**Maximum gap near the Fermi level, change in volume per atom and distance to the site's neighbours calculated for point defects in crystals that contain potassium**

Using SIESTA 5.4.2, the maximum gap near the Fermi level, change in volume per atom and distance to the site's neighbours of the 7 point defects in crystals that contain potassium collected in this table were computed with PBEsol.

```
crystal,crystal structure,defect,max. gap near the Fermi level (eV),change in volume (%),mean distance to neighbours (Å)
K2S,antifluorite,"Bi-doped, cell of 24 atoms",1.21,5.3,3.446
KBr,R-3m,"12.5% Ba, −2.4% biaxial strain in the (111) plane",4.12,4.6,3.237
K2Ge2Pb2O7,P-3,"Cs-doped, cell of 39 atoms",2.83,1.3,3.033
KBrO3,R3m,25% Ba,2.38,-4.8,2.900
KLaSiS4,P2_1/m,"Y-doped, cell of 28 atoms",2.39,-1.1,2.786
KLiTe,P4/nmm,"As-doped, −1% biaxial strain in the (001) plane, cell of 24 atoms",2.11,-0.8,2.714
KNbO3,R3m,25% W,1.37,-2.1,1.943
```

At the upper end of the range of distance to the site's neighbours lies Bi-doped K2S with 3.446 Å, and at the lower end KNbO3 with 25% W with 1.943 Å. In most cases, a larger change in volume per atom goes together with a larger distance to the site's neighbours. This does not hold for As-doped KLiTe compared with KBrO3 with 25% Ba. With a larger change in volume per atom, −0.8 % versus −4.8 %, As-doped KLiTe nonetheless has a smaller distance to the site's neighbours, 2.714 Å versus 2.900 Å. Splitting the table into the 3 crystals that contain oxygen and the rest gives mean values of distance to the site's neighbours of 2.625 Å and 3.046 Å, respectively.